We report the minimum direct gap and ionisation energy of 11 single layers. Every value results from a calculation with HSE06 in Quantum ESPRESSO. The crystal structures come from a prior relaxation with r2SCAN.

```
crystal  minimum direct gap (eV)  ionisation energy (eV)
YCl3                         6.5                     9.4
ScAlCl6                      5.4                     9.0
CdCl2                        5.2                     8.9
FeCl3                        3.1                     8.7
CdBr2                        4.3                     8.0
CdI2                         3.7                     7.2
CaH2O2                       5.2                     6.0
CdH2O2                       3.7                     5.4
ZnH2O2                       3.9                     5.0
HfBr2                        1.5                     4.8
ZrBr2                        1.2                     4.8
```

The ionisation energy and the minimum direct gap follow a common trend: where the ionisation energy is higher, the minimum direct gap is usually larger too. One exception is FeCl3: its ionisation energy is higher than that of CaH2O2 (8.7 eV against 6.0 eV), yet its minimum direct gap is smaller (3.1 eV against 5.2 eV).

YCl3 has the largest minimum direct gap in the table (6.5 eV), and ZrBr2 has the smallest minimum direct gap (1.2 eV). Averaged over the 3 crystals that contain bromine, the minimum direct gap is 2.3 eV. The other crystals give a mean of 4.6 eV.